# Point defects in crystals that contain sulfur: defect formation energy, maximum shift of a host atom and outward shift of the neighbours

We ran PBE+D3(BJ) calculations in GPAW 26.7.0 for 8 point defects in crystals that contain sulfur and report their defect formation energy, maximum shift of a host atom and outward shift of the neighbours in the following table.

```
crystal    crystal structure                                             defect  defect formation energy (eV)  max. shift of a host atom (Å)  mean outward shift of neighbours (Å)
NbMoSe2S2              P-6m2                Nb-on-Mo antisite, cell of 24 atoms                         -0.33                          0.032                                 0.032
GaIn3Se3S               P3m1   S-on-Se antisite (site 1 of 3), cell of 32 atoms                         -0.29                          0.029                                -0.029
NbWSe2S2                P3m1  Se-on-S antisite (next to 3 Nb), cell of 24 atoms                          0.56                          0.041                                 0.041
ZrSnSeS3                P3m1                Se-on-Sn antisite, cell of 24 atoms                          1.77                          0.041                                -0.020
HfSeS                 P2_1/m                       Se vacancy, cell of 23 atoms                          3.42                          0.352                                 0.327
Hf4TiS10                C2/m          S vacancy (site 2 of 5), cell of 29 atoms                          3.69                          0.347                                 0.292
WSeS                   P-3m1          W vacancy (next to 6 S), cell of 35 atoms                          5.85                          0.309                                 0.014
Hf3SnS8                P-3m1         Hf vacancy (site 1 of 2), cell of 35 atoms                          7.33                          0.971                                -0.257
```

The defect formation energy and the maximum shift of a host atom broadly follow each other in this table: where one is higher, the other is mostly larger. Against the tendency, the maximum shift of a host atom of the W vacancy in WSeS is smaller than that of the Se vacancy in HfSeS (0.309 Å against 0.352 Å), even though the W vacancy in WSeS has the higher defect formation energy (5.85 eV against 3.42 eV). The mean defect formation energy is 4.81 eV among the 3 crystals that contain hafnium and 1.51 eV among all others. The Hf vacancy in Hf3SnS8 has the highest defect formation energy in the table, 7.33 eV, and the Nb-on-Mo antisite in NbMoSe2S2 the lowest, -0.33 eV. Only neutral defects are considered, and any atom added or removed is exchanged with its pure element.